Table: elastic constant C44 and mean nearest-neighbour distance of crystals of three elements

Below are 17 crystals of three elements with their elastic constant C44 and mean nearest-neighbour distance. All values were calculated with SevenNet-0 in SevenNet.

\begin{tabular}{lrr}
\hline
crystal & C44 (GPa) & mean nearest-neighbour distance (Å) \\
\hline
SnPb6Te7 (R-3) & 34.49 & 3.2527 \\
ThSbTe (P4/nmm) & 23.20 & 3.2367 \\
ScTi6Sn6 (P6/mmm) & 35.66 & 2.8995 \\
Na3BrCl2 (P-6m2) & 5.97 & 2.8881 \\
Zr6ZnPt (Pm-3) & 14.57 & 2.8103 \\
TaPt6Mo (P-6m2) & 46.01 & 2.7801 \\
AlGaAu (half-Heusler) & 15.33 & 2.6523 \\
Al2CuAg (P-6m2) & 24.81 & 2.6286 \\
LaSnO (P4/nmm) & 4.77 & 2.6145 \\
TiTaCo2 (P4/mmm) & 7.45 & 2.5671 \\
Na2V3Cl8 (R-3m) & 4.88 & 2.5547 \\
TiAl8Co4 (I4/mmm) & 39.62 & 2.4899 \\
FeCo3Ni3 (R3m) & 44.61 & 2.4462 \\
MgHgS2 (R-3m) & 0.55 & 2.4067 \\
YGaN2 (P4/mmm) & 93.97 & 2.3055 \\
BaZrO2 (R3m) & 25.68 & 2.1995 \\
Cr2MoN3 (P-3m1) & 68.96 & 2.0422 \\
\hline
\end{tabular}

The elastic constant C44 ranges from 0.55 GPa for MgHgS2 up to 93.97 GPa for YGaN2. Comparing mean nearest-neighbour distance with elastic constant C44 across these crystals, I find no recognisable pattern.